Table of change in volume per atom and density of states near the Fermi level for point defects in crystals that contain titanium

Below are change in volume per atom and density of states near the Fermi level of 10 point defects in crystals that contain titanium. All values were calculated with r2SCAN using the unnamed plane-wave code.

```
crystal	crystal structure	defect	change in volume (%)	DOS within 0.4 eV of the Fermi level (states/eV per atom)
HfTi5N6	C2/m	Bi-doped, cell of 36 atoms	4.0	0.4
TiAlRu2	P4/mmm	25% Ag	3.9	0.3
TiCr2	cubic Laves	Hf-doped, cell of 24 atoms	1.4	0.6
TiSi2	Fddd	4.17% Sn, −3% biaxial strain in the (010) plane	0.9	0.3
TiTaSi2Ge2	C2	Hf-doped, cell of 36 atoms	0.9	0.3
Hf2Ti3CN4	R-3m	Nb-doped, cell of 40 atoms	0.6	0.4
Hf3Ti2N5	R-3m	16.7% Zr	0.4	0.4
TiC	rock salt	W-doped, cell of 32 atoms	-0.1	0.2
TiIrO4	Cmmm	H-doped, cell of 24 atoms	-0.4	0.3
Zr3TiN2	Amm2	Ta-doped, cell of 24 atoms	-1.3	0.5
```

The change in volume per atom is largest for Bi-doped HfTi5N6 at 4.0 % and smallest for Ta-doped Zr3TiN2 at -1.3 %. In this set, density of states near the Fermi level shows no clear dependence on change in volume per atom.